Calculated ionisation energy, minimum direct gap and electron affinity for films that contain germanium

Here we look at 11 films that contain germanium. Their ionisation energy, minimum direct gap and electron affinity were calculated with SCAN in VASP 6.6.1 and are given in the table. All structures used here had first been relaxed with PBEsol.

| crystal | crystal structure | film | ionisation energy (eV) | minimum direct gap (eV) | electron affinity (eV) |
|---|---|---|---|---|---|
| GeO2(001) | Pbcn | 9.6 Å | 7.99 | 2.92 | 5.11 |
| ZrGeO4(001) | I4_1/a | 10.5 Å | 7.91 | 4.45 | 3.51 |
| Mg2Ge(111) | antifluorite | 11.0 Å | 3.36 | 1.12 | 2.60 |
| SiGe(010) | Imm2 | 19.4 Å, H-capped | 4.49 | 0.74 | 3.95 |
| GeSnN2(010) | Ima2 | 3.8 Å | 5.18 | 1.33 | 4.14 |
| MgGeN2(11-20) | P3m1 | 9.6 Å | 5.04 | 1.04 | 4.00 |
| RbGeCl3(100) | P2_1/m | 10.9 Å | 6.17 | 4.16 | 2.03 |
| GeTe(11-20) | R3m | 6.2 Å | 4.91 | 0.60 | 4.45 |
| Si5Ge(11-20) | P3m1 | 7.7 Å, H-capped | 4.91 | 1.47 | 3.43 |
| MgGeAs2(010) | Pna2_1 | 4.2 Å | 5.61 | 1.44 | 4.17 |
| GeSn2Te2Se(11-20) | P3m1 | 4.3 Å | 4.71 | 1.00 | 3.84 |

Of the crystals in the table, GeO2(001) has the highest ionisation energy, at 7.99 eV, and Mg2Ge(111) has the lowest ionisation energy, at 3.36 eV. As a rule of thumb for this table, the minimum direct gap is larger in crystals whose ionisation energy is higher. GeTe(11-20) and Mg2Ge(111) go against this. Although GeTe(11-20) has the higher ionisation energy of the two, 4.91 eV against 3.36 eV, its minimum direct gap is smaller, 0.60 eV against 1.12 eV.